Chromium vacancies, calculated outward shift of the neighbours, defect formation energy, maximum atomic spin moment and maximum shift of a host atom

For 7 chromium vacancies, we calculated the outward shift of the neighbours, defect formation energy, maximum atomic spin moment and maximum shift of a host atom with PBE, using the unnamed code. The results are collected in the table below.

```
crystal    crystal structure                        defect  mean outward shift of neighbours (Å)  defect formation energy (eV)  max. spin moment of an atom (μB)  max. shift of a host atom (Å)
SrCrO3      cubic perovskite  Cr vacancy, cell of 39 atoms                                 0.229                         5.021                             1.475                          0.314
HfTiCrN3                Imm2  Cr vacancy, cell of 29 atoms                                 0.111                        −0.043                             2.052                          0.144
NaLiCr2O4                P-1  Cr vacancy, cell of 31 atoms                                 0.158                         3.581                             2.292                          0.226
ZnCr2O4             I4_1/amd  Cr vacancy, cell of 27 atoms                                 0.179                         4.059                             2.322                          0.250
CrSb2                 I4/mcm  Cr vacancy, cell of 23 atoms                                 0.042                        −0.239                             2.610                          0.095
Cr4AlCuS8              F-43m  Cr vacancy, cell of 27 atoms                                 0.074                         3.056                             2.630                          0.184
Cr2CdS4               spinel  Cr vacancy, cell of 27 atoms                                 0.175                         3.872                             2.707                          0.278
```

Of all entries, the Cr vacancy in SrCrO3 has the largest outward shift of the neighbours (0.229 Å), while the Cr vacancy in CrSb2 has the smallest (0.042 Å). The defect formation energy and the outward shift of the neighbours broadly follow each other in this table: where one is higher, the other is mostly larger. Compare the Cr vacancy in Cr4AlCuS8 and the Cr vacancy in HfTiCrN3: the Cr vacancy in Cr4AlCuS8 has a higher defect formation energy, 3.056 eV against −0.043 eV, and still its outward shift of the neighbours of 0.074 Å is smaller than the 0.111 Å of the Cr vacancy in HfTiCrN3. Splitting the table helps here: 3 crystals contain oxygen, with a mean outward shift of the neighbours of 0.189 Å, while the other crystals average 0.100 Å. Keep in mind that these are neutral defects, and that their energies assume atoms are exchanged with the pure elements.